Films with (11-20) faces: electron affinity and surface energy

The electron affinity and surface energy given here for 10 films with (11-20) faces are calculated values, obtained with r2SCAN in the unnamed code.

| crystal | crystal structure | film | electron affinity (eV) | surface energy (J/m²) |
|---|---|---|---|---|
| InCuO2(11-20) | P3m1 | 5.2 Å | 4.679 | 0.809 |
| Mg2Hg2SeS3(11-20) | R3m | 10.5 Å | 4.357 | 0.413 |
| Al2InN3(11-20) | P3m1 | 6.5 Å | 3.860 | 1.765 |
| GeSn5C4(11-20) | R3m | 7.5 Å | 4.164 | 1.169 |
| MgZnO2(11-20) | P3m1 | 4.9 Å | 3.089 | 1.378 |
| In5P3N2(11-20) | R3m | 3.9 Å | 3.775 | 0.492 |
| K4ZnP2(11-20) | R-3m | 5.6 Å | 1.179 | 0.278 |
| AlGa4As5(11-20) | R3m | 6.0 Å | 4.790 | 0.791 |
| LiNbO3(11-20) | R3c | 5.2 Å | 3.270 | 1.082 |
| ScZnAlO4(11-20) | R3m | 6.4 Å | 2.570 | 1.302 |

The highest surface energy in the table is found for Al2InN3(11-20) (1.765 J/m²), the lowest for K4ZnP2(11-20) (0.278 J/m²). The surface energy shows no clear dependence on the electron affinity among these crystals. Crystals that contain aluminium, 3 in number, average 1.286 J/m² in surface energy, while the remaining crystals average 0.803 J/m².